Calculations with MEAM in LAMMPS 22 Jul 2025 give the mean nearest-neighbour distance and surface energy of 10 films with (311) faces, collected in the table.

| crystal | crystal structure | film | mean nearest-neighbour distance (Å) | surface energy (J/m²) |
|---|---|---|---|---|
| Ir(311) | fcc | 10.4 Å | 2.7106 | 3.10 |
| Rh(311) | fcc | 9.1 Å | 2.6848 | 2.95 |
| Fe3Pt(311) | Cu3Au type | 5.5 Å | 2.5305 | 2.72 |
| V(311) | bcc | 6.8 Å | 2.4143 | 2.70 |
| AlNi3(311) | Cu3Au type | 4.2 Å | 2.4348 | 2.06 |
| Pd(311) | fcc | 5.8 Å | 2.6820 | 1.73 |
| Cu3Pt(311) | Cu3Au type | 5.5 Å | 2.5207 | 1.69 |
| Pt(311) | fcc | 5.9 Å | 2.5074 | 1.57 |
| NiCu2(311) | fluorite | 11.4 Å | 2.3593 | 1.21 |
| CoCu2(311) | fluorite | 6.6 Å | 2.3770 | −0.02 |

A higher surface energy mostly goes with a larger mean nearest-neighbour distance. The trend does not hold for V(311) and Cu3Pt(311). Although the surface energy of V(311) is higher (2.70 J/m² versus 1.69 J/m²), its mean nearest-neighbour distance, 2.4143 Å, is smaller than that of Cu3Pt(311), 2.5207 Å.

At the extremes of surface energy lie Ir(311), with 3.10 J/m², and CoCu2(311), with −0.02 J/m². For the 3 crystals that contain copper, the surface energy averages 0.96 J/m², compared with 2.40 J/m² for the rest.